Formation energy and mean nearest-neighbour distance across crystals of space group P4/nmm

We calculate the formation energy and mean nearest-neighbour distance of 8 crystals of space group P4/nmm with PBEsol, using CP2K, and collect the results below.

| crystal | formation energy (eV/atom) | mean nearest-neighbour distance (Å) |
|---|---|---|
| KCdBi | -0.2989 | 3.240 |
| TaPd | -0.3845 | 2.685 |
| KCdAs | -0.4016 | 2.999 |
| ZrNiGe2 | -0.6150 | 2.580 |
| CsLiSe | -1.1839 | 2.983 |
| RbLiO | -1.4184 | 2.296 |
| NbAsO5 | -1.8005 | 1.734 |
| WO3 | -2.2623 | 1.823 |

The formation energy and the mean nearest-neighbour distance mostly increase together across the table. Compare TaPd and KCdAs. The formation energy of TaPd is higher, -0.3845 eV/atom against -0.4016 eV/atom, yet its mean nearest-neighbour distance of 2.685 Å is smaller than the 2.999 Å of KCdAs.